Collected below are the band gap and mean nearest-neighbour distance of 14 crystals that contain oxygen, obtained from PBE calculations carried out with SIESTA 5.4.2. The mean atomic mass is not a calculated result. It follows directly from the chemical formula.

\begin{tabular}{lrrr}
\hline
crystal & mean atomic mass (u) & band gap (eV) & mean nearest-neighbour distance (Å) \\
\hline
TiSi3O8 (R3m) & 22 & 4.18 & 1.6458 \\
Al2O3 (Fdd2) & 20 & 4.18 & 1.8347 \\
MgCu2O3 (Cmc2\_1) & 33 & 0.00 & 1.9672 \\
Cr2O3 (R-3c) & 30 & 1.05 & 1.9781 \\
Li5In3O4 (C2/m) & 37 & 0.00 & 1.9904 \\
LaYAl2O6 (I-42m) & 38 & 3.63 & 2.0177 \\
LaAlO3 (P3m1) & 43 & 2.14 & 2.0745 \\
HfNbO4 (Pc) & 56 & 0.00 & 2.0747 \\
BaSrIrO4 (I4mm) & 69 & 0.00 & 2.1892 \\
SrCaZrSnO6 (P4/mmm) & 43 & 1.39 & 2.2243 \\
SrZr3Pb2O9 (P4/mmm) & 61 & 2.61 & 2.2617 \\
LaYO3 (P2\_1/m) & 55 & 3.97 & 2.2999 \\
SrMgO2 (P4/mmm) & 36 & 1.74 & 2.4301 \\
La2SO2 (P-3m1) & 68 & 3.04 & 2.5589 \\
\hline
\end{tabular}

The table shows a general tendency for the mean atomic mass to rise with the mean nearest-neighbour distance, even if individual crystals depart from it. Counter to this trend, the mean nearest-neighbour distance of SrMgO2 (2.4301 Å) is larger than that of HfNbO4 (2.0747 Å), and yet the mean atomic mass of SrMgO2 (36 u) is lower than that of HfNbO4 (56 u). The largest mean nearest-neighbour distance in the table, 2.5589 Å, belongs to La2SO2, whereas TiSi3O8 has the smallest, 1.6458 Å.